For 9 crystals of space group P6_222 that contain oxygen, the volume per atom, lattice parameter c and formation energy were calculated with MACE-MPA-0, using MACE, and are collected in the following table.

| crystal | volume per atom (Å³) | c (Å) | formation energy (eV/atom) |
|---|---|---|---|
| CO2 | 8.62 | 4.73 | -0.717 |
| SiO2 | 13.98 | 5.59 | -2.969 |
| GeO2 | 16.77 | 5.94 | -1.737 |
| LuPO4 | 13.76 | 6.26 | -3.173 |
| TiO2 | 20.23 | 6.35 | -3.173 |
| CaSO4 | 15.32 | 6.37 | -2.377 |
| CaSeO4 | 17.20 | 6.73 | -1.822 |
| SnO2 | 22.96 | 6.75 | -1.437 |
| CaTeO4 | 19.01 | 7.16 | -1.829 |

- The lattice parameter c ranges from 4.73 Å for CO2 to 7.16 Å for CaTeO4.
- Where the lattice parameter c is larger, the volume per atom is mostly larger too.
- This does not hold for CaSeO4 and TiO2. The lattice parameter c of CaSeO4 is larger (6.73 Å against 6.35 Å), but its volume per atom is smaller, at 17.20 Å³ against 20.23 Å³.